In this exercise we examine 15 crystals that contain tin. The table reports their density, volume per atom and formation energy, each calculated with MACE-MPA-0+D3(BJ) as implemented in MACE.

| crystal | structure | density (g/cm³) | volume per atom (Å³) | formation energy (eV/atom) |
|---|---|---|---|---|
| Si3SnO8 | R3m | 2.33 | 19.623 | −2.487 |
| GeSnO4 | P312 | 3.43 | 20.630 | −1.608 |
| GeSnO4 | I-4 | 3.71 | 19.049 | −1.667 |
| ZnSnO3 | Amm2 | 4.57 | 16.871 | −1.483 |
| SnSeS | Cc | 4.57 | 27.832 | −0.376 |
| Ca2ZrSnO6 | R3m | 4.60 | 13.951 | −2.880 |
| CaSnO3 | Amm2 | 5.09 | 13.482 | −2.376 |
| SiSn7 | P3m1 | 5.53 | 32.225 | 0.054 |
| SnSO | P2_13 | 5.97 | 15.455 | −1.073 |
| SiGeSn2O8 | Imm2 | 6.12 | 10.542 | −2.080 |
| Sr3HfTiSnO9 | Amm2 | 6.32 | 13.175 | −3.155 |
| GeSnO4 | P-42_1m | 6.47 | 10.923 | −1.875 |
| ZnSnO3 | R-3 | 6.61 | 11.652 | −1.748 |
| CdSnO2 | P4mm | 6.80 | 16.055 | −1.160 |
| HfSnO4 | I4_1/amd | 7.56 | 13.218 | −2.567 |

The largest volume per atom in the table belongs to SiSn7 (32.225 Å³), the smallest to SiGeSn2O8 (10.542 Å³). A general tendency may be observed here: the higher the density, the smaller, as a rule, the volume per atom. Consider, as a counterexample, SiSn7 and GeSnO4 (I-4). The density is 5.53 g/cm³ for SiSn7 and 3.71 g/cm³ for GeSnO4 (I-4), whereas the volume per atom is 32.225 Å³ and 19.049 Å³, so the volume per atom of SiSn7 is larger despite its higher density. SiSn7 is the denser of the two, although it has the larger volume per atom. The reason is that its atoms are heavier on average, 107.38 u against 42.56 u for GeSnO4 (I-4). Since density is the mean atomic mass divided by the volume per atom, this accounts fully for the difference. Although the density of SnSeS, 4.57 g/cm³, is close to that of Ca2ZrSnO6, 4.60 g/cm³, their volumes per atom differ clearly: 27.832 Å³ against 13.951 Å³.